## Crystals that contain aluminium: minimum direct gaps

For 15 crystals that contain aluminium we calculated the minimum direct gaps with LDA in SIESTA 5.4.2. The values are set out in the following table. Relaxed structures from PBE served as the starting point for these calculations. Unlike the other columns, the mean atomic mass is fixed by the formula and not calculated.

```
crystal,structure,minimum direct gap (eV),mean atomic mass (u)
AlGa2N3,P6_3mc,2.431,34.7
ScAlO3,Pnma,4.665,24.0
AlSbO4,P3_121,2.523,35.5
Li2AlAgN2,Pmn2_1,0.395,29.5
ScAlB2N4,Pm,1.840,18.7
AlIn2BN4,Cm,0.772,40.4
NbAlO4,C2/m,3.689,30.6
RbAlSiO4,P6_3,4.386,29.2
AlGaIn2P4,R3m,0.694,56.3
LiTi2AlO6,Pmm2,3.143,22.6
AlP,wurtzite,2.228,29.0
Al3GaO6,Cm,3.747,24.7
CsAlSiO4,P6_3,4.497,36.0
AlBiO3,R-3,3.316,56.8
Al2O3,R3m,4.013,20.4
```

The largest minimum direct gap belongs to ScAlO3 (4.665 eV) and the smallest to Li2AlAgN2 (0.395 eV). In this table there is no clear relationship between minimum direct gap and mean atomic mass. Averaged over the 9 crystals that contain oxygen, the minimum direct gap is 3.775 eV. For the others the mean is 1.393 eV.